This section reports the change in volume per atom, distance to the site's neighbours and density of states near the Fermi level of 13 point defects in crystals that contain nickel. The values were computed at the PBEsol level using the unnamed plane-wave code.

| crystal | crystal structure | defect | change in volume (%) | mean distance to neighbours (Å) | DOS within 0.4 eV of the Fermi level (states/eV per atom) |
|---|---|---|---|---|---|
| Al4CoNi3 | Im-3m | B-doped, cell of 32 atoms | -2.062 | 2.3033 | 0.6 |
| Ni2Si3 | P6_3/mmc | Co-doped, cell of 30 atoms | -0.213 | 2.3178 | 0.3 |
| Co2NiPdGe4 | Pm | 12.5% Cu | 0.580 | 2.4431 | 0.4 |
| ZrNi4As2 | P4_2/mnm | 6.25% Al | 1.333 | 2.4839 | 0.7 |
| NiSi2 | fluorite | Rh-doped, cell of 48 atoms | -0.198 | 2.5190 | 0.3 |
| SrNi2Ge | P6_3/mmc | Pd-doped, cell of 32 atoms | 0.988 | 2.5263 | 0.6 |
| Ni4Pt4Si5Ge3 | Pm | Co-doped, cell of 32 atoms | -0.293 | 2.5475 | 0.3 |
| Ta2Ni | I4/mcm | 6.25% Co | -0.061 | 2.5606 | 0.9 |
| Co3NiSi4 | R3 | Pt-doped, cell of 32 atoms | 1.918 | 2.5929 | 0.3 |
| NiPtGe | Pmmn | 25% Cu | 1.172 | 2.6658 | 0.4 |
| NiPt3SiGe3 | Pm | 16.7% Pd | -0.289 | 2.6996 | 0.3 |
| Ti4NiRu5 | P4/mmm | 20% Fe | -1.655 | 2.7006 | 0.6 |
| NiCuPd4Sn2 | Pmmm | 6.25% Pt | 0.108 | 2.7620 | 0.4 |

The distance to the site's neighbours ranges from 2.3033 Å for B-doped Al4CoNi3 to 2.7620 Å for NiCuPd4Sn2 with 6.25% Pt. Knowing the change in volume per atom of a crystal in this table says little about its distance to the site's neighbours.